Overview of electron affinity, band gap and ionisation energy in films that contain antimony

This table collects calculated electron affinity, band gap and ionisation energy for 9 films that contain antimony, obtained with HSE03 in VASP. These calculations start from structures relaxed with another method, r2SCAN.

```
crystal            crystal structure   film  electron affinity (eV)  band gap (eV)  ionisation energy (eV)
GaIn2SbAs2(100)                 Imm2  8.6 Å                   3.693          1.438                    5.13
Ga3Sb2As(100)                  I-4m2  4.2 Å                   3.834          1.279                    5.11
InSb(110)                zinc blende  6.9 Å                   4.257          0.611                    4.87
Ga5Sb2As2P(11-20)                R3m  8.2 Å                   3.787          1.327                    5.11
GaIn2Sb3(010)                   Imm2  6.8 Å                   4.305          0.455                    4.76
ZnSnSb2(110)                   I-42d  8.9 Å                   4.329          0.443                    4.77
BSb(110)                 zinc blende  9.2 Å                   4.340          0.675                    5.02
Al2InSb3(010)                   Imm2  6.7 Å                   4.694          0.379                    5.07
In5Sb3P2(100)                   Imm2  8.9 Å                   3.679          1.435                    5.11
```

The electron affinity generally runs against the band gap: a larger band gap mostly comes with a smaller electron affinity. Compare BSb(110) and GaIn2Sb3(010): the band gap is 0.675 eV for BSb(110) and 0.455 eV for GaIn2Sb3(010), yet the electron affinity of BSb(110), 4.340 eV, is larger than that of GaIn2Sb3(010), 4.305 eV. A mean electron affinity of 3.771 eV holds for the 3 crystals that contain arsenic, and a mean of 4.267 eV for all others. Of all entries, Al2InSb3(010) has the largest electron affinity, 4.694 eV, and In5Sb3P2(100) the smallest, 3.679 eV.